Crystals of space group Cmm2 compared by density and formation energy

Using SCAN in VASP, density and formation energy were calculated for 15 crystals of space group Cmm2, and the table gives the results. The column of mean atomic mass follows from the formula alone.

```
crystal	mean atomic mass (u)	density (g/cm³)	formation energy (eV/atom)
Ta2MoO8	53.26	6.419	-2.7211
Si5Ge3	44.79	3.547	0.0182
Hf2WMoSi8	71.79	8.206	-0.2933
Si5GeSn2	56.31	3.978	0.1305
Ta2WMoSi8	72.20	8.665	-0.3460
Si5C3	22.06	2.994	0.4993
Si5Sn3	62.07	4.120	0.1850
WMoO6	46.97	5.590	-2.1908
Si3Ge2C3	33.19	4.130	0.3576
TaAu3Te2S2	136.40	8.370	-0.3838
Si5Sn2Pb	73.13	4.807	0.2262
Si5Sn2C	48.73	3.988	0.3785
V2MoO8	29.62	3.823	-2.3189
Al2Ga2SbAs3	67.49	4.610	-0.3776
Nb2MoO8	37.25	4.371	-2.5194
```

Looking at the density alone, the range runs from 2.994 g/cm³ for Si5C3 to 8.665 g/cm³ for Ta2WMoSi8. The mean atomic mass and the density tend to rise together: a crystal whose mean atomic mass is higher usually has a higher density. Against the trend, the density of Si5GeSn2 (3.978 g/cm³) is lower than that of Nb2MoO8 (4.371 g/cm³), even though the mean atomic mass of Si5GeSn2 is higher, 56.31 u against 37.25 u. Although its atoms are heavier, Si5GeSn2 is the less dense of the two because they take up more room: a volume per atom of 23.51 Å³ against 14.15 Å³ for Nb2MoO8. Density is the mean atomic mass divided by the volume per atom, so the extra room outweighs the extra mass. With a mean atomic mass of 71.79 u and 73.13 u, Hf2WMoSi8 and Si5Sn2Pb are close, but their density differs clearly, 8.206 g/cm³ against 4.807 g/cm³.